We report here the mean nearest-neighbour distance, net spin moment per atom and density of 8 crystals that contain phosphorus, as calculated at the PBE level in VASP.

| crystal | mean nearest-neighbour distance (Å) | net moment per atom (μB) | density (g/cm³) |
|---|---|---|---|
| TaMnMoP3 (R3) | 2.4150 | 0.13 | 8.2 |
| Nb4CoP (P4/mcc) | 2.5655 | 0.00 | 8.1 |
| Co2P (P-62m) | 2.2061 | 0.36 | 7.7 |
| EuCuP (P6_3/mmc) | 2.5969 | 2.34 | 7.0 |
| AlFe6PN2 (I-42m) | 1.9886 | 0.48 | 6.9 |
| CrFeBP (Pmn2_1) | 2.1408 | 0.45 | 6.3 |
| Fe4P (P-43m) | 2.0992 | 1.53 | 6.2 |
| NiPO4 (P3_121) | 1.6014 | 0.50 | 3.1 |

Broadly speaking, the density and the net spin moment per atom move in opposite directions: where the former is higher, the latter is usually smaller. EuCuP and CrFeBP depart from this pattern: with 7.0 g/cm³ against 6.3 g/cm³, EuCuP has the higher density, yet its net spin moment per atom of 2.34 μB is larger than the 0.45 μB found for CrFeBP. Although their densities are nearly equal, at 7.0 g/cm³ for EuCuP and 6.9 g/cm³ for AlFe6PN2, the two crystals differ markedly in net spin moment per atom: 2.34 μB against 0.48 μB. Of the crystals considered, EuCuP has the largest net spin moment per atom, at 2.34 μB, whereas Nb4CoP, at 0.00 μB, has the smallest.